The band gaps reported here for 10 crystals that contain germanium are calculated values. I obtained them with GLLB-SC, as implemented in GPAW 26.7.0, and list them in the table. Before these calculations, I had relaxed all structures with r2SCAN. The mean atomic mass is given for reference and comes from the chemical formula, not from any calculation.

| crystal | structure | band gap (eV) | mean atomic mass (u) |
|---|---|---|---|
| Ge2PbTe3 | Immm | 0.947 | 122.5 |
| RuGe | P2_13 | 0.145 | 86.8 |
| Ba2GeSe2S2 | P2_1/m | 3.177 | 81.3 |
| SiGe5 | I-4m2 | 0.700 | 65.2 |
| Ge3Sn3N8 | C2 | 1.695 | 49.0 |
| Zr3Ge3N8 | R-3m | 2.757 | 43.1 |
| GeC | zinc blende | 2.659 | 42.3 |
| Ge3N4 | P31c | 3.759 | 39.1 |
| GeO2 | I-42d | 6.944 | 34.9 |
| Si2GeSnO8 | Pm | 4.615 | 31.3 |

I observe a general tendency for the mean atomic mass to be lower in crystals whose band gap is larger, with some exceptions. The trend breaks down for Ba2GeSe2S2 relative to Ge3Sn3N8. Its band gap is larger, at 3.177 eV against 1.695 eV, but its mean atomic mass is higher, at 81.3 u against 49.0 u. Of the crystals in the table, GeO2 has the largest band gap, 6.944 eV, and RuGe has the smallest, 0.145 eV.